Below are 6 crystals of space group Fm-3m that contain oxygen. Their lattice parameter a, density, band gap and density of states near the Fermi level come from r2SCAN calculations carried out in VASP.

```
crystal    a (Å)  density (g/cm³)  band gap (eV)  DOS within 0.2 eV of the Fermi level (states/eV per atom)
Ba2ScTiO6   8.18              5.6          0.000                                                       0.68
CoWPb2O6    7.96              9.9          0.000                                                       0.47
Ba2CoMoO6   8.06              6.7          0.000                                                       0.47
KZr2AlO6    8.25              4.1          0.000                                                       0.44
Sr2CrPbO6   8.05              6.7          0.000                                                       0.49
Sr2WMoO6    8.02              7.1          0.000                                                       0.20
```

Among these crystals, KZr2AlO6 has the lowest density, 4.1 g/cm³, while that of CoWPb2O6 is highest, 9.9 g/cm³. Comparing any two crystals, the one with the higher density usually has the smaller lattice parameter a.